# Table: minimum direct gap and electron affinity of films that contain silicon

The table lists minimum direct gap and electron affinity for 6 films that contain silicon, calculated with PBEsol in SIESTA 5.4.2. Structures were relaxed beforehand with LDA.

```json
[
  {"crystal": "Si2GeN4(010)", "crystal structure": "P2_1/m", "film": "4.4 Å", "minimum direct gap (eV)": 0.726, "electron affinity (eV)": 5.2},
  {"crystal": "SiGe2C(11-20)", "crystal structure": "R3m", "film": "3.5 Å", "minimum direct gap (eV)": 0.943, "electron affinity (eV)": 4.0},
  {"crystal": "Si2Ge2SnC(100)", "crystal structure": "Imm2", "film": "3.8 Å", "minimum direct gap (eV)": 1.189, "electron affinity (eV)": 4.1},
  {"crystal": "MgSiO3(001)", "crystal structure": "Pnma", "film": "7.1 Å", "minimum direct gap (eV)": 3.446, "electron affinity (eV)": 3.2},
  {"crystal": "HfSiO4(110)", "crystal structure": "I4_1/amd", "film": "4.6 Å", "minimum direct gap (eV)": 4.107, "electron affinity (eV)": 3.6},
  {"crystal": "ZrSiO4(110)", "crystal structure": "I4_1/amd", "film": "7.0 Å", "minimum direct gap (eV)": 4.361, "electron affinity (eV)": 3.4}
]
```

The electron affinity is largest for Si2GeN4(010) and smallest for MgSiO3(001), at 5.2 eV and 3.2 eV. As a rule, though not without exceptions, a crystal with a larger electron affinity has a smaller minimum direct gap.

The comparison between Si2Ge2SnC(100) and SiGe2C(11-20) breaks the pattern. The electron affinity is 4.1 eV for Si2Ge2SnC(100) and 4.0 eV for SiGe2C(11-20), but the minimum direct gap of Si2Ge2SnC(100), 1.189 eV, is larger than the 0.943 eV found for SiGe2C(11-20). The mean electron affinity is 4.4 eV among the 3 crystals that contain germanium and 3.4 eV among the rest.